## Calculated lattice parameter a and formation energy of crystals of space group P6_3/mmc that contain boron

Here we look at 6 crystals of space group P6_3/mmc that contain boron. Their lattice parameter a and formation energy were calculated in VASP with LDA, and the table below shows the results.

```
crystal   a (Å)  formation energy (eV/atom)
BN       2.4904                      -1.538
RuB2     2.8806                      -0.304
OsB2     2.9085                      -0.215
IrB2     3.0402                      -0.060
BP       3.1851                       0.024
BAs      3.3511                       0.435
```

Here the relation is strict: the order of the crystals by formation energy is exactly their order by lattice parameter a. The formation energy is highest for BAs, at 0.435 eV/atom, and lowest for BN, at -1.538 eV/atom.